Calculated band gaps for crystals of space group R3m

The table lists the band gaps of 11 crystals of space group R3m, calculated with HSE06 in the unnamed code. The geometries entering these calculations had been relaxed with r2SCAN. Mean atomic masses are obtained from the formula and are not results of the calculations.

| crystal | mean atomic mass (u) | band gap (eV) |
|---|---|---|
| AgInTe2 | 119.5 | 0.0 |
| Nb2AlC | 56.2 | 0.0 |
| Si7Sn3 | 55.3 | 0.7 |
| Ga2B3As5 | 54.6 | 0.9 |
| Al3Cu3Ag | 54.2 | 0.0 |
| Al4SbAs2P | 51.3 | 1.1 |
| V2GeC | 46.6 | 0.0 |
| Al7As5P2 | 44.7 | 2.0 |
| YAlGa2N4 | 38.9 | 1.9 |
| Ga3B2P5 | 38.6 | 1.3 |
| GaAlN2 | 31.2 | 4.0 |

The mean band gap is 2.0 eV among the 4 crystals that contain gallium and 0.5 eV among the rest. The band gap mostly decreases as the mean atomic mass increases. Ga2B3As5 departs from this trend. Its mean atomic mass is higher than that of V2GeC (54.6 u against 46.6 u), yet its band gap is larger (0.9 eV against 0.0 eV).